**Results for crystals with the cubic perovskite structure that contain fluorine: formation energy and volume per atom**

For 11 crystals with the cubic perovskite structure that contain fluorine, formation energy and volume per atom were calculated with SevenNet-l3i5 in SevenNet and are given in the table.

```
crystal  formation energy (eV/atom)  volume per atom (Å³)
CsPbF3                      -2.5739                 23.53
KPbF3                       -2.5059                 22.71
CsSnF3                      -2.5152                 21.94
RbSnF3                      -2.4930                 21.29
TlSnF3                      -2.0472                 20.99
KSnF3                       -2.4664                 20.87
KHgF3                       -1.9963                 19.38
KCdF3                       -2.4783                 17.86
MgAgF3                      -2.5364                 12.67
NaMgF3                      -3.2352                 12.35
LiMgF3                      -3.1362                 11.94
```

At the top of the range in formation energy stood KHgF3 with -1.9963 eV/atom, and at the bottom NaMgF3 with -3.2352 eV/atom. Sorting by volume per atom gave no clear order in formation energy.

Down the group (KSnF3 -2.4664 eV/atom, RbSnF3 -2.4930 eV/atom, CsSnF3 -2.5152 eV/atom), the formation energy went down step by step. Crystals that contain magnesium, 3 in all, averaged -2.9693 eV/atom in formation energy, against -2.3845 eV/atom for the remaining ones.